Degree of spin polarisation near the Fermi level, mean nearest-neighbour distance and maximum atomic spin moment of crystals that contain vanadium

Below are rev-vdW-DF2 values of degree of spin polarisation near the Fermi level, mean nearest-neighbour distance and maximum atomic spin moment for 9 crystals that contain vanadium, obtained with VASP.

| crystal | structure | degree of spin polarisation (%) | mean nearest-neighbour distance (Å) | max. spin moment of an atom (μB) |
|---|---|---|---|---|
| LiVP2Se6 | C2 | 100 | 2.3128 | 1.8 |
| VPtS4 | P-3m1 | 68 | 2.3894 | 1.1 |
| VSn2Se6 | P-3m1 | 68 | 2.6677 | 1.4 |
| HfVTe4 | P2/m | 63 | 2.7715 | 1.4 |
| TiVSnSe6 | P3m1 | 46 | 2.6010 | 1.2 |
| VWTe2S2 | P-6m2 | 27 | 2.5591 | 0.7 |
| VSi3C4 | P3m1 | 24 | 1.8973 | 0.4 |
| VFeBr6 | R3 | 5 | 2.5148 | 3.5 |
| NbVTe2Se2 | P-6m2 | 4 | 2.6543 | 0.8 |

HfVTe4 has the largest mean nearest-neighbour distance (2.7715 Å), VSi3C4 the smallest (1.8973 Å). The maximum atomic spin moment appears unrelated to the mean nearest-neighbour distance within this set.